Here we look at 9 crystals of four elements. For each one, the volume per atom, shear modulus and Poisson's ratio were calculated with SevenNet-0+D3(BJ), using SevenNet.

```
crystal	structure	volume per atom (Å³)	shear modulus (GPa)	Poisson's ratio
Al2GaInO6	Cm	10.9	60.4	0.3248
Zn4Si3GeN8	P1	10.6	99.0	0.2848
ZnCd2HgTe4	Cm	33.0	8.7	0.4011
Ga4TeSeS2	R3m	24.0	11.7	0.2667
Bi2Sb2Te3S3	R3m	28.4	11.4	0.3796
BaSrTl4O4	P2/m	22.1	9.1	0.3772
MgHf2ZnO6	R3	11.5	59.6	0.3327
CuBSeS	I2_12_12_1	15.1	31.4	0.3667
Al2GaB3N6	Cm	8.2	112.3	0.3057
```

As a rule, crystals with a larger volume per atom have a lower shear modulus, though there are exceptions. Not every pair follows this. The shear modulus of Ga4TeSeS2 (11.7 GPa) is higher than that of BaSrTl4O4 (9.1 GPa), even though Ga4TeSeS2 has a larger volume per atom, 24.0 Å³ against 22.1 Å³. Among the crystals in the table, 3 contain tellurium. Their mean volume per atom is 28.5 Å³, whereas the mean for the others is 13.1 Å³.